Computed maximum zone-centre phonon frequency without LO shift, minimum optical phonon frequency and density of states near the Fermi level of selected crystals that contain germanium

The table lists the maximum zone-centre phonon frequency without LO shift, minimum optical phonon frequency and density of states near the Fermi level of 6 crystals that contain germanium, calculated with PBEsol in VASP.

| crystal | max. phonon at Γ, no LO shift (cm⁻¹) | min. optical phonon at Γ (cm⁻¹) | DOS within 0.2 eV of the Fermi level (states/eV per atom) |
|---|---|---|---|
| Cu2AgGe (Heusler) | 175 | 126.99 | 0.23 |
| GeSn2C (Pmm2) | 611 | 75.71 | 0.31 |
| TiNbGe4 (F222) | 290 | 97.57 | 0.34 |
| V2GeO (Cmmm) | 602 | -176.34 | 0.73 |
| TiGe3 (I4/mmm) | 216 | 46.52 | 0.61 |
| W2Si3Ge (Amm2) | 421 | 137.47 | 0.12 |

V2GeO has the highest density of states near the Fermi level (0.73 states/eV per atom) and W2Si3Ge the lowest (0.12 states/eV per atom). A higher minimum optical phonon frequency usually goes together with a lower density of states near the Fermi level in this table. This does not hold for TiNbGe4 and GeSn2C: TiNbGe4 has the higher minimum optical phonon frequency of the two, 97.57 cm⁻¹ compared with 75.71 cm⁻¹, while its density of states near the Fermi level of 0.34 states/eV per atom is higher than the 0.31 states/eV per atom of GeSn2C.

The table reports imaginary phonon frequencies as negative values. Any such value means that the structure is unstable in its present form.